For 11 crystals that contain bromine, the band gaps were calculated with HSE06@PBE, using GPAW 26.7.0, and the results are collected in the table. The structures used here had been relaxed beforehand with a different method, PBE. Mean atomic masses were worked out from the formulas and do not depend on the method of calculation. Not all of the crystals here are known to be makeable. Some exist only on paper, and the calculations do not settle the question.

```
crystal              structure  mean atomic mass (u)  band gap (eV)
RbSnBr3       cubic perovskite                  88.8            1.0
Mg8As4Br3Cl               R-3m                  48.1            1.4
CaCdAsBr                  Pmm2                  76.8            1.7
Cs2CdPbBr5Cl            P4/mmm                 102.0            2.2
K2ReBr3Cl3                 R3m                  67.8            2.6
TlBr                 rock salt                 142.1            2.9
KAu2Br3                   Cmcm                 112.1            3.5
NaBr                 CsCl type                  51.4            4.0
Cs2Ba2Br3Cl3             P-4m2                  88.7            5.2
Rb3BrCl2                 P-6m2                  67.9            5.4
Ba2IBrF2                  P4mm                  86.6            5.4
```

Between the band gap and the mean atomic mass, no consistent trend can be seen here.